The table lists the density of states near the Fermi level and volume per atom of 13 crystals of three elements, calculated with PBE+D3(BJ) in VASP 6.6.1. The mean atomic masses are determined by the formulas, not by the calculations.

```
crystal          DOS within 0.2 eV of the Fermi level (states/eV per atom)  volume per atom (Å³)  mean atomic mass (u)
ReMo2S6 (Cm)                                                          0.49                  17.0                 63.39
VTeS (P-3m1)                                                          0.61                  20.2                 70.20
TaSnS4 (P3m1)                                                         0.32                  20.7                 71.32
MoSbBr (P-6m2)                                                        1.03                  21.6                 99.20
VClO (Pmmn)                                                           0.74                  16.1                 34.13
Hf2Br3Cl3 (Cm)                                                        0.67                  26.2                 87.88
NbSn2Se6 (C2/m)                                                       0.26                  24.4                 89.35
SnTeS (P6_3mc)                                                        0.66                  25.7                 92.79
NbPBr (P-6m2)                                                         0.45                  19.3                 67.93
In4Au3Sn (P4mm)                                                       0.43                  21.9                146.11
CdGeS3 (R3m)                                                          0.42                  19.8                 56.24
InAgBr4 (P3m1)                                                        0.93                  27.3                 90.38
TiTeSe (P-3m1)                                                        0.48                  23.6                 84.81
```

With some exceptions, the crystals with larger volumes per atom are also those with higher mean atomic masses. Hf2Br3Cl3 and MoSbBr run against this tendency. Although the volume per atom of Hf2Br3Cl3 is larger, 26.2 Å³ as against 21.6 Å³, its mean atomic mass (87.88 u) is lower than that of MoSbBr (99.20 u). A further case is given by InAgBr4, whose volume per atom is 27.3 Å³ and thus larger than that of In4Au3Sn (21.9 Å³). Its mean atomic mass, however, is lower: 90.38 u for InAgBr4 against 146.11 u for In4Au3Sn. The volume per atom is largest for InAgBr4 (27.3 Å³) and smallest for VClO (16.1 Å³).